# Calculated volume per atom and density of crystals with the half-Heusler structure

Set: 15 crystals with the half-Heusler structure. Quantities: volume per atom and density. Source: LDA calculations in VASP 6.6.1.

```
crystal  volume per atom (Å³)  density (g/cm³)
NiIrSi                 13.583            11.37
YNiSb                  20.051             7.44
ScPtBi                 21.865            11.37
ZnInGe                 21.335             6.56
LuPtBi                 23.217            13.80
LiMgP                  17.249             2.00
NbNiSi                 14.464             6.88
PdSiC                  12.813             6.33
GaNiAs                 14.785             7.61
PdSiAs                 17.129             6.77
LiInGe                 20.153             5.34
NiSiC                  10.221             5.35
PtSiC                  13.159             9.89
LiAlSi                 16.717             2.05
LiMgAs                 18.828             3.12
```

Of all entries, LuPtBi shows the largest volume per atom, 23.217 Å³. At the other end is NiSiC, with 10.221 Å³. No clear trend links the volume per atom to the density here. Density is the mean atomic mass divided by the volume per atom. With mass in u and volume in Å³, multiplying by 1.6605 gives g/cm³. Group 1: the 3 crystals that contain carbon, mean volume per atom 12.064 Å³. Group 2: all others, mean volume per atom 18.281 Å³. Density: 5.34 g/cm³ for LiInGe, 5.35 g/cm³ for NiSiC. Volume per atom: 20.153 Å³ and 10.221 Å³. Close in the first, clearly apart in the second. One element changes down a group: NiSiC 10.221 Å³, PdSiC 12.813 Å³, PtSiC 13.159 Å³. The volume per atom rises at each step.